The following table gives calculated volume per atom and density of states at the Fermi level for 11 elemental crystals. The calculations used PBEsol and were carried out in GPAW.

| crystal | structure | volume per atom (Å³) | DOS at the Fermi level (states/eV per atom) |
|---|---|---|---|
| Mn | hcp | 10.4 | 1.3 |
| Mn | bcc | 10.5 | 2.1 |
| Ni | bcc | 10.5 | 1.6 |
| Ru | bcc | 13.7 | 2.0 |
| Pd | fcc | 14.6 | 2.4 |
| As | Pm-3m | 19.5 | 0.4 |
| In | bcc | 25.5 | 0.5 |
| In | Pm-3m | 26.9 | 0.5 |
| Te | Pm-3m | 31.1 | 0.5 |
| Bi | Pm-3m | 33.5 | 0.6 |
| Sn | diamond | 34.7 | 0.1 |

The volume per atom spans a range from 10.4 Å³ for Mn (hcp) up to 34.7 Å³ for Sn. The table shows an inverse tendency between density of states at the Fermi level and volume per atom. A higher density of states at the Fermi level mostly comes with a smaller volume per atom. A counterexample: Pd (density of states at the Fermi level 2.4 states/eV per atom, volume per atom 14.6 Å³) and Mn (hcp) (density of states at the Fermi level 1.3 states/eV per atom, volume per atom 10.4 Å³). The density of states at the Fermi level of Pd is higher, yet its volume per atom is larger.